**Table of lattice parameter a, net spin moment per atom and maximum zone-centre phonon frequency without LO shift across crystals with the rock-salt structure**

This memo covers 13 crystals with the rock-salt structure. Their lattice parameter a, net spin moment per atom and maximum zone-centre phonon frequency without LO shift come from PBEsol calculations run in VASP 6.6.1 and are given in the table that follows.

```
crystal  a (Å)  net moment per atom (μB)  max. phonon at Γ, no LO shift (cm⁻¹)
VO       4.131                     0.000                                 242.7
CeTe     6.233                     0.443                                 167.4
CoH      3.648                     0.559                                 758.3
TmSb     6.121                     0.758                                 140.3
TmP      5.534                     0.815                                 248.6
PrN      4.975                     0.918                                 263.7
FeTe     5.326                     1.248                                 158.2
ErAs     5.719                     1.375                                 167.8
FeO      4.249                     2.000                                 272.8
MnO      4.342                     2.260                                 354.9
DyAs     5.729                     2.457                                 168.3
SmBi     6.433                     2.713                                 113.9
SmS      5.688                     2.925                                 238.8
```

- The highest maximum zone-centre phonon frequency without LO shift in the table belongs to CoH, and the lowest maximum zone-centre phonon frequency without LO shift belongs to SmBi.
- In most rows, a larger lattice parameter a is paired with a lower maximum zone-centre phonon frequency without LO shift. Treat this as a tendency, not a rule.
- When DyAs and FeTe are compared, the tendency is reversed: DyAs has the larger lattice parameter a, 5.729 Å against 5.326 Å, yet its maximum zone-centre phonon frequency without LO shift is higher, 168.3 cm⁻¹ against 158.2 cm⁻¹.
- PrN and VO are a further exception. The lattice parameter a is larger for PrN (4.975 Å) than for VO (4.131 Å), but the maximum zone-centre phonon frequency without LO shift does not follow, since 263.7 cm⁻¹ for PrN is higher than 242.7 cm⁻¹ for VO.